# Crystals that contain caesium, band gaps

This entry collects band gaps of 13 crystals that contain caesium. We calculated everything with MS2, using VASP. Structures come from an earlier relaxation with PBE. Mean atomic mass is worked out from the formula, not computed in the runs.

```
crystal	mean atomic mass (u)	band gap (eV)
CsYTi2O6 (P4/mmm)	41	1.85
CsV2P2 (I4/mmm)	59	0.00
Cs2AgF4 (I4/mmm)	64	0.00
CsYHf2O6 (P4/mmm)	67	3.15
Cs2Zn3SeN2 (P6/mmm)	71	0.45
CsZr2P2 (I4/mmm)	75	0.00
Cs2AuF4 (I4/mmm)	77	0.00
Cs2Cd3SeN2 (P6/mmm)	89	0.00
Cs2CaSnBr6 (P4/mmm)	90	1.41
CsGaTeS (Cc)	91	2.55
CsHf2P2 (I4/mmm)	110	0.00
CsFeTe2 (C2/c)	111	0.66
Cs4ZrSnI12 (R-3m)	126	1.00
```

Mean band gap: 0.00 eV for the 3 crystals that contain phosphorus, 1.11 eV for all others. There is no obvious pattern linking mean atomic mass to band gap among these crystals.